Each of the 16 crystals that contain magnesium in the table was calculated with PBEsol in VASP 6.6.1, and the columns give the resulting Young's modulus, Poisson's ratio and elastic constant C12.

```
crystal,Young's modulus (GPa),Poisson's ratio,C12 (GPa)
MgNi2O3 (P-3m1),243.8,0.294,133
MgPbN2 (R-3m),230.8,0.227,83
MgTiN2 (I-42d),156.3,0.324,113
MgF2 (rutile),132.3,0.281,92
MgNi2Sb (Heusler),125.1,0.337,112
MgPbSeS (R3m),83.5,0.280,40
Mg3Pd (Cu3Au type),81.3,0.298,59
MgZn2Cd3O6 (P31m),69.3,0.402,94
LiMgSb (half-Heusler),65.2,0.222,24
MgZn2TeS2 (P3m1),63.6,0.321,43
Mg3Al (Cu3Au type),62.9,0.275,33
MgHgSn2As4 (I-4),58.0,0.317,44
MgZn2TeSe2 (P3m1),53.1,0.332,38
MgBeHg2Te4 (P3m1),39.5,0.345,33
MgHg2Te3 (I-4m2),34.9,0.353,24
Mg3PbSe4 (P-43m),13.2,0.449,39
```

Of all entries, MgNi2O3 has the highest Young's modulus, 243.8 GPa, and Mg3PbSe4 the lowest, 13.2 GPa. Most crystals with a higher Young's modulus also show a higher elastic constant C12, although the pattern is not strict. The tendency does not hold for LiMgSb and Mg3PbSe4. With 65.2 GPa against 13.2 GPa, LiMgSb leads in Young's modulus, while its elastic constant C12 of 24 GPa is lower than the 39 GPa of Mg3PbSe4. Likewise, MgPbN2 has a higher Young's modulus than MgNi2Sb, with 230.8 GPa against 125.1 GPa, and yet the elastic constant C12 of MgPbN2, at 83 GPa, is lower than the value of 112 GPa for MgNi2Sb.